This table covers 6 crystals of space group P6/mmm. For each, it gives the density, lattice parameter c and volume per atom, calculated with EAM in LAMMPS.

| crystal | density (g/cm³) | c (Å) | volume per atom (Å³) |
|---|---|---|---|
| AlNi | 5.22 | 3.917 | 13.634 |
| ZrTi2 | 5.30 | 2.951 | 19.543 |
| Ag | 10.11 | 2.785 | 17.719 |
| Nb | 8.32 | 2.735 | 18.540 |
| TaCu2 | 12.43 | 2.627 | 13.715 |
| Cu2W | 12.60 | 2.613 | 13.658 |

In most cases, a higher density goes with a smaller lattice parameter c. Compare Ag with Nb. The density of Ag is higher, at 10.11 g/cm³ against 8.32 g/cm³. But its lattice parameter c is larger, at 2.785 Å against 2.735 Å.